## Mean nearest-neighbour distance and band gap of films that contain lead

This table holds mean nearest-neighbour distance and band gap for 10 films that contain lead, each obtained from PBEsol calculations run in the unnamed plane-wave code.

```
crystal          crystal structure                     film  mean nearest-neighbour distance (Å)  band gap (eV)
Ac3Pb2(110)                      –  10 Å, Pb at the surface                                3.410          0.000
La3Pb7(100)                   Cmmm                    4.8 Å                                3.256          0.000
Cd2PbTe3(001)                    –  10 Å, Cd at the surface                                3.062          0.000
ZrHf2MoPb2(001)               Immm                    7.6 Å                                2.893          0.000
PbS(110)                 rock salt                   14.6 Å                                2.842          0.000
SnPb2Se3(100)                 Immm                    8.5 Å                                2.791          0.820
SiGe2Pb(11-20)                P3m1                    6.3 Å                                2.498          0.000
SrPbF4(110)                      –   8 Å, Pb at the surface                                2.396          4.394
SnPb3O6(11-20)                 R-3                    8.9 Å                                2.106          0.841
MoPbO4(001)                 I4_1/a                   12.0 Å                                1.894          2.507
```

The mean nearest-neighbour distance is largest for Ac3Pb2(110) at 3.410 Å and smallest for MoPbO4(001) at 1.894 Å. The mean nearest-neighbour distance and the band gap tend to move in opposite directions across the table. Compare SnPb2Se3(100) with SiGe2Pb(11-20): mean nearest-neighbour distance 2.791 Å and 2.498 Å, band gap 0.820 eV and 0.000 eV. Here the larger mean nearest-neighbour distance comes with the larger band gap.